**Band gap and effective hole mass, crystals of space group Pm that contain nitrogen**

For 11 crystals of space group Pm that contain nitrogen, band gap and effective hole mass as calculated with r2SCAN using VASP. Before these calculations, all structures were relaxed with PBEsol. Unlike the other columns, mean atomic mass follows directly from the formula.

```
crystal	mean atomic mass (u)	band gap (eV)	hole mass (mₑ)
Ag2SeC2SN2	47	2.34	0.63
AlGa2BN4	29	3.38	0.62
GaIn2BN4	46	1.08	0.33
Sc2Al3B3N8	20	2.49	1.32
Al2GaBN4	24	4.21	0.68
Sc3BN4	25	0.96	1.10
Mg2ZnAl2Si3N8	23	2.60	0.99
Sc2In3B3N8	36	1.23	0.64
Ga3AlN4	37	2.88	0.52
MgZn2Al2Si3N8	25	2.55	0.99
Li2SeC2SN2	22	4.48	1.32
```

On the whole, the larger the effective hole mass, the lower the mean atomic mass. Ag2SeC2SN2 and Ga3AlN4 go against this. Ag2SeC2SN2 has the larger effective hole mass (0.63 mₑ against 0.52 mₑ) but a higher mean atomic mass (47 u against 37 u). Averaged over the 4 crystals that contain gallium, effective hole mass is 0.54 mₑ. The remaining crystals average 1.00 mₑ. The effective hole mass of Ag2SeC2SN2 (0.63 mₑ) is close to that of AlGa2BN4 (0.62 mₑ), while their mean atomic mass differs clearly, 47 u against 29 u.